# Computed elastic constant C44 and Debye temperature of crystals that contain vanadium

Given below: elastic constant C44 and Debye temperature of 10 crystals that contain vanadium. All values were calculated with r2SCAN, using the unnamed plane-wave code.

```
crystal	structure	C44 (GPa)	elastic Debye temperature (K)
V3Si	Pm-3n	53	387
VFeSb	half-Heusler	51	389
V7Co	I4/mmm	45	434
Ta2NbVC2	P3m1	105	480
TaVC2	P-6m2	53	515
VRh3	Cu3Au type	213	546
V6CoRh	Pm-3	96	556
ZrVN	P4/nmm	136	657
HfNb2VN4	P-6m2	153	674
VMo3N4	P-6m2	159	768
```

- The elastic constant C44 tends to be higher where the Debye temperature is higher.
- V7Co and V3Si go against this. V7Co has the higher Debye temperature (434 K against 387 K), yet its elastic constant C44 is lower: 45 GPa against 53 GPa.
- VRh3 has the highest elastic constant C44 in the table, 213 GPa, and V7Co the lowest, 45 GPa.